We calculate the work function and density of states near the Fermi level of 7 films that contain niobium with r2SCAN, using GPAW, and collect the values in the table below.

```json
[
  {"crystal": "Ta5NbN6(10-10)", "crystal structure": "P-62m", "film": "13.5 Å", "work function (eV)": 4.643, "DOS within 0.2 eV of the Fermi level (states/eV per atom)": 0.2},
  {"crystal": "TiNbO4(100)", "crystal structure": "Cmmm", "film": "6.6 Å", "work function (eV)": 4.638, "DOS within 0.2 eV of the Fermi level (states/eV per atom)": 0.4},
  {"crystal": "NbAl3(100)", "crystal structure": "I4/mmm", "film": "3.8 Å", "work function (eV)": 4.212, "DOS within 0.2 eV of the Fermi level (states/eV per atom)": 0.9},
  {"crystal": "NbRh(110)", "crystal structure": "P4/mmm", "film": "4.0 Å", "work function (eV)": 4.181, "DOS within 0.2 eV of the Fermi level (states/eV per atom)": 1.1},
  {"crystal": "Nb3Al8(100)", "crystal structure": "C2/m", "film": "4.6 Å", "work function (eV)": 4.004, "DOS within 0.2 eV of the Fermi level (states/eV per atom)": 0.4},
  {"crystal": "NbAlN2(11-20)", "crystal structure": "R-3m", "film": "4.3 Å", "work function (eV)": 3.765, "DOS within 0.2 eV of the Fermi level (states/eV per atom)": 0.3},
  {"crystal": "Nb2CrCN2(010)", "crystal structure": "Imm2", "film": "8.6 Å", "work function (eV)": 3.398, "DOS within 0.2 eV of the Fermi level (states/eV per atom)": 0.4}
]
```

The density of states near the Fermi level is highest for NbRh(110), at 1.1 states/eV per atom, and lowest for Ta5NbN6(10-10), at 0.2 states/eV per atom. In this table, the work function does not follow the density of states near the Fermi level in any clear way. Averaged over the 3 crystals that contain nitrogen, the density of states near the Fermi level is 0.3 states/eV per atom, compared with 0.7 states/eV per atom for the rest.